**A look at the effective electron mass, band gap and effective hole mass of crystals of space group R32**

Using the unnamed code and r2SCAN, I worked out the effective electron mass, band gap and effective hole mass of 10 crystals of space group R32. The results are gathered in the table. No calculation lies behind the mean atomic mass. The formula fixes it.

```
crystal,electron mass (mₑ),mean atomic mass (u),band gap (eV),hole mass (mₑ)
LaLuAl2O6,1.5,46,5.426,0.970
MgAl2SnO6,0.4,29,2.292,0.754
KLiTa2O6,0.5,50,3.034,2.166
Sc4S3O3,1.9,32,1.718,0.673
BaHfAl2O6,0.6,47,3.785,1.064
BaZrAl2O6,1.9,38,3.552,1.052
BaTiAl2O6,1.1,34,1.893,1.019
MgZrAl2O6,0.8,27,4.389,0.895
ScBiO3,2.8,60,2.488,0.770
MgHfAl2O6,0.6,35,4.529,0.845
```

There is no obvious pattern connecting the effective hole mass with the effective electron mass in this set. The 3 crystals that contain magnesium average 0.6 mₑ in effective electron mass. The remaining ones average 1.5 mₑ. BaHfAl2O6 and BaZrAl2O6 have almost the same effective hole mass, 1.064 mₑ and 1.052 mₑ, but clearly different effective electron masses: 0.6 mₑ and 1.9 mₑ.